Substitution energy, density of states near the Fermi level and distance to the site's neighbours for a set of point defects in crystals that contain vanadium

The table lists the substitution energy, density of states near the Fermi level and distance to the site's neighbours of 8 point defects in crystals that contain vanadium. All values were calculated with PBE in Quantum ESPRESSO 7.5.

```
crystal,crystal structure,defect,substitution energy (eV),DOS within 0.4 eV of the Fermi level (states/eV per atom),mean distance to neighbours (Å)
TaVC,P3m1,"N-doped, cell of 27 atoms",-1.1,0.48,2.1101
VFeCoGe,F-43m,"Ta-doped, cell of 32 atoms",0.2,0.68,2.5389
V2CN,P4/mmm,"B-doped, cell of 32 atoms",0.1,0.67,2.1151
V6Ni16Si7,Fm-3m,"Sb-doped, cell of 29 atoms",2.8,0.93,2.3861
VN,NiAs type,"Al-doped, cell of 36 atoms",1.2,0.55,2.0457
V,bcc,"Mn-doped, cell of 32 atoms",-0.6,1.55,2.5339
VMoN2,P-3m1,"W-doped, cell of 32 atoms",0.2,0.47,2.1027
V3CN2,P-3m1,"O-doped, cell of 24 atoms",-2.8,0.73,2.2045
```

Of all entries, Ta-doped VFeCoGe has the largest distance to the site's neighbours (2.5389 Å). Al-doped VN has the smallest (2.0457 Å). The distance to the site's neighbours and the density of states near the Fermi level tend to rise together. An exception is Ta-doped VFeCoGe. Its distance to the site's neighbours is larger than that of Sb-doped V6Ni16Si7 (2.5389 Å against 2.3861 Å), but its density of states near the Fermi level is lower: 0.68 states/eV per atom against 0.93 states/eV per atom. Averaged over the 4 crystals that contain nitrogen, the distance to the site's neighbours is 2.1170 Å. The other crystals average 2.3922 Å. Ta-doped VFeCoGe and Mn-doped V have nearly the same distance to the site's neighbours, 2.5389 Å and 2.5339 Å. Their densities of states near the Fermi level differ clearly, 0.68 states/eV per atom against 1.55 states/eV per atom. Defect energies are given for neutral defects, with atoms exchanged with the pure elements.